**Transverse speed of sound, bulk modulus and maximum zone-centre phonon frequency without LO shift in crystals of four elements**

This entry lists 13 crystals of four elements together with their transverse speed of sound, bulk modulus and maximum zone-centre phonon frequency without LO shift, which I obtained from SevenNet-0 calculations in SevenNet 0.13.0.

```
crystal              transverse speed of sound (km/s)  bulk modulus (GPa)  max. phonon at Γ, no LO shift (cm⁻¹)
TaNb3C2N2 (C2/m)                                 3.29               281.4                                   598
LaTiAl2O6 (P4/mmm)                               4.06               219.5                                   952
ZrCo6Si3Ge3 (P-6m2)                              2.86               203.6                                   462
TaNbMoP3 (R3)                                    2.96               186.3                                   299
CoNiRu2Si4 (Cmmm)                                2.03               179.4                                   301
Ti3Co3SiGe2 (P-6)                                2.70               170.1                                   354
Sr3Hf2TaO9 (P-3m1)                               3.11               159.0                                   712
CaTiO2F2 (R3m)                                   2.75               126.3                                   719
Sr3ZrRuO7 (I4mm)                                 3.31               124.9                                   635
ScAlIn2O4 (P-3m1)                                2.52                96.5                                   569
Zn3AlAg3Sn (Pm)                                  1.20                65.8                                   269
MnBiS2Cl (C2/m)                                  1.76                34.8                                   274
RbNa2BiI6 (Fm-3m)                                1.42                20.9                                   128
```

- Of all entries, LaTiAl2O6 comes out with the highest transverse speed of sound (4.06 km/s), while Zn3AlAg3Sn has the lowest (1.20 km/s).
- As a rule, a higher maximum zone-centre phonon frequency without LO shift goes with a higher transverse speed of sound in this table.
- Compare ScAlIn2O4 with TaNbMoP3: the first has the higher maximum zone-centre phonon frequency without LO shift (569 cm⁻¹ against 299 cm⁻¹) and still the lower transverse speed of sound (2.52 km/s against 2.96 km/s).
- CaTiO2F2 and TaNb3C2N2 are another exception: CaTiO2F2 has the higher maximum zone-centre phonon frequency without LO shift (719 cm⁻¹ against 598 cm⁻¹), yet its transverse speed of sound is lower (2.75 km/s against 3.29 km/s).
- For the 5 entries that contain oxygen, the mean transverse speed of sound comes to 3.15 km/s, compared with 2.28 km/s for all others.